The table below lists the gap between filled and empty levels and maximum atomic spin moment of 16 point defects in crystals that contain selenium. I calculate all values with HSE06 in VASP 6.6.1. The geometries are those relaxed with r2SCAN, a separate step with another method.

| crystal | crystal structure | defect | gap between filled and empty levels (eV) | max. spin moment of an atom (μB) |
|---|---|---|---|---|
| Zn4Hg2TeSe5 | P3m1 | 25% Tl | 0.0 | 0.21 |
| WSeS | – | 25% Bi, sheet | 0.0 | 0.22 |
| MgZnSe2 | P3m1 | As-doped, cell of 36 atoms | 0.4 | 0.24 |
| MgSe | wurtzite | P-doped, cell of 48 atoms | 1.4 | 0.31 |
| MgCd2Te2Se | P3m1 | Bi-doped, cell of 24 atoms | 0.5 | 0.32 |
| Mg8Se5S3 | R3m | 11.1% As | 1.5 | 0.34 |
| Cu2ZnSnSe4 | I-4 | Ni-doped, cell of 32 atoms | 0.6 | 0.95 |
| Cu3PSe4 | I-42m | Mo-doped, cell of 40 atoms | 0.7 | 1.01 |
| Be2GaCuSe4 | I-42m | Co-doped, cell of 32 atoms | 1.3 | 1.88 |
| MnSe2O6 | P2_1/c | 12.5% Sb | 1.8 | 2.97 |
| KFeSe2 | C2/c | Ti-doped, cell of 32 atoms | 0.7 | 3.63 |
| GaCuSe2 | I-42d | Cr-doped, cell of 32 atoms | 0.6 | 4.11 |
| MgMnCr4Se8 | F-43m | Cr interstitial, cell of 29 atoms | 0.0 | 4.42 |
| Cd2HgTe2Se | P3m1 | Mn-doped, cell of 24 atoms | 0.3 | 4.45 |
| MnGa2Se4 | I-4 | 10% Ge | 0.9 | 4.47 |
| MnSbSe2I | C2/m | 25% Sn | 0.0 | 4.48 |

MnSbSe2I with 25% Sn has the largest maximum atomic spin moment in the table, 4.48 μB, and Zn4Hg2TeSe5 with 25% Tl the smallest, 0.21 μB. The gap between filled and empty levels tells you little about the maximum atomic spin moment here. The two show no clear link in this table. The mean maximum atomic spin moment is 4.08 μB among the crystals that contain manganese (there are 4) and 1.47 μB among the others.